### Table of formation energy, heat capacity at 300 K and bulk modulus for crystals of space group P-43m that contain phosphorus

This table holds the formation energy, heat capacity at 300 K and bulk modulus that I calculated for 11 crystals of space group P-43m that contain phosphorus. The calculations were done with PET-OMAD-S in UPET.

```
crystal     formation energy (eV/atom)  isobaric heat capacity at 300 K (J/(K·mol of atoms))  bulk modulus (GPa)
In4Sb3P                          -0.08                                                  24.0                47.2
Al4Sb3P                          -0.19                                                  22.4                57.4
AlB3P4                           -0.22                                                  17.2               132.4
GaIn3P4                          -0.24                                                  22.5                67.1
Ga3BP4                           -0.29                                                  20.8                96.2
Li4Zn4PN3                        -0.31                                                  20.7               100.8
AlGa3P4                          -0.44                                                  21.7                79.5
Li4Zn4As3P                       -0.51                                                  22.9                61.1
Al3GaP4                          -0.52                                                  21.1                81.8
Al4AsP3                          -0.53                                                  21.1                78.5
Li4Zn4AsP3                       -0.54                                                  22.4                64.9
```

The highest bulk modulus in the table belongs to AlB3P4 (132.4 GPa), the lowest to In4Sb3P (47.2 GPa). As a rule, the heat capacity at 300 K is lower where the bulk modulus is higher, though not in every case. GaIn3P4 and Al4Sb3P are an exception. GaIn3P4 has the higher bulk modulus (67.1 GPa against 57.4 GPa). Yet its heat capacity at 300 K is higher, at 22.5 J/(K·mol of atoms) against 22.4 J/(K·mol of atoms).